## Table of outward shift of the neighbours and maximum shift of a host atom: point defects in crystals that contain oxygen

For 11 point defects in crystals that contain oxygen, MACE calculations at the MACE-MPA-0 level give the outward shift of the neighbours and maximum shift of a host atom shown below.

<table>
<tr><th>crystal</th><th>crystal structure</th><th>defect</th><th>mean outward shift of neighbours (Å)</th><th>max. shift of a host atom (Å)</th></tr>
<tr><td>Sr2TiRuO6</td><td>P4/mmm</td><td>O vacancy (next to 2 Ti), cell of 29 atoms</td><td>0.12</td><td>0.356</td></tr>
<tr><td>SiGeSn2O8</td><td>Cmm2</td><td>O vacancy (site 2 of 4), cell of 23 atoms</td><td>0.06</td><td>0.503</td></tr>
<tr><td>FeAgMo2O8</td><td>P2</td><td>O vacancy (site 1 of 4), cell of 23 atoms</td><td>0.48</td><td>0.508</td></tr>
<tr><td>K2TaNbO6</td><td>Pm</td><td>O vacancy (site 1 of 5), cell of 29 atoms</td><td>0.07</td><td>0.154</td></tr>
<tr><td>BaSnO3</td><td>Cmmm</td><td>O vacancy (site 2 of 2), −1.2% biaxial strain in the (110) plane, cell of 29 atoms</td><td>-0.02</td><td>0.165</td></tr>
<tr><td>MnP2O6</td><td>P-31m</td><td>P vacancy, cell of 26 atoms</td><td>0.14</td><td>0.488</td></tr>
<tr><td>Ti2VGeO8</td><td>Cmm2</td><td>Ge-on-Ti antisite (site 1 of 2), cell of 24 atoms</td><td>-0.04</td><td>0.053</td></tr>
<tr><td>MgSiO3</td><td>R32</td><td>Mg vacancy, cell of 39 atoms</td><td>0.07</td><td>0.311</td></tr>
<tr><td>AlCuO2</td><td>R-3m</td><td>Al-on-Cu antisite, +0.8% biaxial strain in the (0001) plane, cell of 28 atoms</td><td>-0.03</td><td>0.050</td></tr>
<tr><td>La3YO6</td><td>P3m1</td><td>O vacancy (site 4 of 6), cell of 29 atoms</td><td>0.17</td><td>0.220</td></tr>
<tr><td>Si2GeSnO8</td><td>C2/m</td><td>O vacancy (next to 1 Ge, 1 Si and 1 Sn), cell of 35 atoms</td><td>0.01</td><td>0.283</td></tr>
</table>

A larger maximum shift of a host atom tends to go with a larger outward shift of the neighbours. Against this tendency, the maximum shift of a host atom of the O vacancy in SiGeSn2O8 exceeds that of the O vacancy in La3YO6 (0.503 Å against 0.220 Å), while its outward shift of the neighbours is smaller: 0.06 Å against 0.17 Å. Another exception: the O vacancy in Si2GeSnO8 has a larger maximum shift of a host atom than the O vacancy in K2TaNbO6 (0.283 Å against 0.154 Å) and still a smaller outward shift of the neighbours (0.01 Å against 0.07 Å). For the O vacancy in SiGeSn2O8 and the O vacancy in FeAgMo2O8, maximum shift of a host atom is nearly equal (0.503 Å against 0.508 Å), while outward shift of the neighbours differs clearly (0.06 Å against 0.48 Å). The largest outward shift of the neighbours belongs to the O vacancy in FeAgMo2O8 (0.48 Å), the smallest to the Ge-on-Ti antisite in Ti2VGeO8 (-0.04 Å).